## Crystals of space group I4/mmm: density of states near the Fermi level and Fermi velocity

The table gives calculated density of states near the Fermi level and Fermi velocity for 8 crystals of space group I4/mmm. The calculations were done in Elk at the PBEsol level. Before these calculations, the crystal structures had been relaxed with r2SCAN. We did not need any calculation for the mean atomic mass, because it comes straight from the formula.

```
crystal  mean atomic mass (u)  DOS within 0.2 eV of the Fermi level (states/eV per atom)  mean Fermi velocity (×10⁵ m/s)
TiH2                       17                                                       0.39                            2.40
CoGe2                      68                                                       0.57                            4.97
NbSi2                      50                                                       0.32                            6.74
PtGe2                     113                                                       0.52                            6.82
TiAl2                      34                                                       0.52                            4.46
TaAl3                      65                                                       0.17                            3.27
Sn                        119                                                       0.53                           15.14
NbPd3                     103                                                       0.48                            4.52
```

Of all the crystals in the table, Sn has the highest Fermi velocity (15.14 ×10⁵ m/s) and TiH2 the lowest (2.40 ×10⁵ m/s). In general, the mean atomic mass and the Fermi velocity go up together, although not in every case. This does not hold for NbPd3 and NbSi2, though: the mean atomic mass of NbPd3 is higher (103 u compared with 50 u), yet its Fermi velocity is lower than that of NbSi2 (4.52 ×10⁵ m/s compared with 6.74 ×10⁵ m/s).